The table lists 8 elemental crystals with their elastic constant C44, density and mean nearest-neighbour distance. All values were calculated with vdW-DF2 in SIESTA 5.4.2.

```
crystal  structure  C44 (GPa)  density (g/cm³)  mean nearest-neighbour distance (Å)
Sr             fcc      15.78             2.89                               4.1426
Sr             bcc      17.35             2.85                               4.0470
Mg             hcp      19.86             1.77                               3.1788
Mg             bcc      30.14             1.78                               3.0870
Li             fcc      13.49             0.60                               3.0033
Ta             bcc      62.56            15.75                               2.9154
W              bcc     130.78            17.98                               2.8044
Si         diamond      72.79             2.15                               2.4141
```

The table shows a trend. When the mean nearest-neighbour distance is larger, the elastic constant C44 is mostly lower. Compare Sr (bcc) and Li: mean nearest-neighbour distance 4.0470 Å and 3.0033 Å, elastic constant C44 17.35 GPa and 13.49 GPa. Here the crystal with the larger mean nearest-neighbour distance has the higher elastic constant C44, against the trend. The elastic constant C44 is highest for W (130.78 GPa) and lowest for Li (13.49 GPa).